Mean nearest-neighbour distance, work function and density of states near the Fermi level across films with (111) faces that contain cadmium

I ran 9 films with (111) faces that contain cadmium through GPAW at the PBEsol level. The table gives their mean nearest-neighbour distance, work function and density of states near the Fermi level.

| crystal | crystal structure | film | mean nearest-neighbour distance (Å) | work function (eV) | DOS within 0.2 eV of the Fermi level (states/eV per atom) |
|---|---|---|---|---|---|
| Cd(111) | fcc | 12.6 Å | 3.083 | 4.2 | 0.36 |
| LiCd(111) | Fd-3m | 11.5 Å | 2.791 | 3.9 | 0.46 |
| Li4Zn3Cd(111) | – | 14 Å, Cd at the surface | 2.606 | 3.9 | 0.42 |
| Mg2Zr9Cd(111) | – | 8 Å, Mg at the surface | 3.031 | 4.1 | 1.63 |
| Li2ZnCd(111) | – | 8 Å, Zn at the surface | 2.709 | 2.8 | 0.48 |
| Zr9Tl2Cd(111) | – | 8 Å, Tl at the surface | 3.039 | 4.1 | 1.74 |
| Zr9Al2Cd(111) | – | 8 Å, Al at the surface | 3.027 | 4.0 | 1.74 |
| Zr3Cd(111) | Cu3Au type | 7.6 Å | 3.046 | 4.1 | 1.51 |
| Li2InCd(111) | – | 8 Å, In at the surface | 2.829 | 4.3 | 0.44 |

There is a rough trend. A larger mean nearest-neighbour distance mostly comes with a larger work function. The trend breaks for Zr9Tl2Cd(111) and Li2InCd(111). Their mean nearest-neighbour distances are 3.039 Å and 2.829 Å, their work functions 4.1 eV and 4.3 eV. So Zr9Tl2Cd(111) has the larger mean nearest-neighbour distance but a smaller work function. The largest work function in the table belongs to Li2InCd(111) (4.3 eV). The smallest belongs to Li2ZnCd(111) (2.8 eV).